I ran RPBE+D3 calculations in GPAW 26.7.0 for 6 crystals of two elements, and the table gives their formation energy, minimum direct gap, density and volume per atom.

```
crystal    structure  formation energy (eV/atom)  minimum direct gap (eV)  density (g/cm³)  volume per atom (Å³)
B6P             R-3m                      −0.331                     2.51              2.6                   8.8
GaP             R-3m                      −0.330                     1.23              4.0                  21.1
InP             R-3m                      −0.196                     0.68              4.6                  26.2
AlP      zinc blende                      −0.649                     3.30              2.3                  20.7
BP              R-3m                      −0.388                     2.48              2.9                  11.8
AlP             R-3m                      −0.369                     0.80              2.3                  21.2
```

Where the density is higher, the formation energy is mostly higher too. Against this trend, BP has a formation energy of −0.388 eV/atom, which is lower than the −0.331 eV/atom of B6P, although its density of 2.9 g/cm³ is higher than the 2.6 g/cm³ of B6P.